Calculated values (PET-MAD-S 1.6+D3(BJ), UPET 0.3.1) of the layer spacing and energy above the bulk are listed for 7 sheets that contain selenium.

```
crystal       form  layer spacing (Å)  energy above the bulk (J/m²)
InSbSe3   2 layers             9.3426                          0.41
Sn2SeS3   4 layers             5.9941                          0.31
ScInSe3   3 layers             9.7017                          0.43
Re3Se4Cl  2 layers             8.0581                          0.37
ZrSeS     5 layers             5.9450                          0.36
HfSe2     2 layers             6.2204                          0.34
InSe      4 layers             4.7043                          0.45
```

No clear link between energy above the bulk and layer spacing is visible here.